**Computed Poisson's ratio, transverse speed of sound and minimum optical phonon frequency for a set of crystals that contain mercury**

Each row gives the calculated Poisson's ratio, transverse speed of sound and minimum optical phonon frequency for one of 10 crystals that contain mercury. The calculations used PBE, run in VASP 6.6.1.

```json
[
  {"crystal": "MgZn2HgO4 (P3m1)", "Poisson's ratio": 0.376, "transverse speed of sound (km/s)": 2.14, "min. optical phonon at Γ (cm⁻¹)": 27},
  {"crystal": "Ni2HgSi (P4/mmm)", "Poisson's ratio": 0.360, "transverse speed of sound (km/s)": 1.98, "min. optical phonon at Γ (cm⁻¹)": 57},
  {"crystal": "Cd4HgS5 (I-4m2)", "Poisson's ratio": 0.355, "transverse speed of sound (km/s)": 1.82, "min. optical phonon at Γ (cm⁻¹)": 28},
  {"crystal": "MgHgTe2 (P3m1)", "Poisson's ratio": 0.340, "transverse speed of sound (km/s)": 1.47, "min. optical phonon at Γ (cm⁻¹)": 27},
  {"crystal": "Mg2HgTe2S (P3m1)", "Poisson's ratio": 0.338, "transverse speed of sound (km/s)": 1.71, "min. optical phonon at Γ (cm⁻¹)": 26},
  {"crystal": "MgZn2HgS4 (P3m1)", "Poisson's ratio": 0.333, "transverse speed of sound (km/s)": 2.25, "min. optical phonon at Γ (cm⁻¹)": 30},
  {"crystal": "HgAl2Se4 (spinel)", "Poisson's ratio": 0.325, "transverse speed of sound (km/s)": 2.08, "min. optical phonon at Γ (cm⁻¹)": 50},
  {"crystal": "Hg2As3I (C2/c)", "Poisson's ratio": 0.300, "transverse speed of sound (km/s)": 1.44, "min. optical phonon at Γ (cm⁻¹)": 25},
  {"crystal": "HgSb4 (P2_1/c)", "Poisson's ratio": 0.299, "transverse speed of sound (km/s)": 1.15, "min. optical phonon at Γ (cm⁻¹)": 18},
  {"crystal": "Be2HgTe2Se (I-4m2)", "Poisson's ratio": 0.279, "transverse speed of sound (km/s)": 2.10, "min. optical phonon at Γ (cm⁻¹)": 32}
]
```

- The minimum optical phonon frequency and the transverse speed of sound broadly increase together across the table.
- Ni2HgSi and MgZn2HgO4 depart from this. Ni2HgSi has the higher minimum optical phonon frequency (57 cm⁻¹ against 27 cm⁻¹), yet its transverse speed of sound is lower (1.98 km/s against 2.14 km/s).
- At the two ends of the range in minimum optical phonon frequency stand Ni2HgSi, with 57 cm⁻¹, and HgSb4, with 18 cm⁻¹.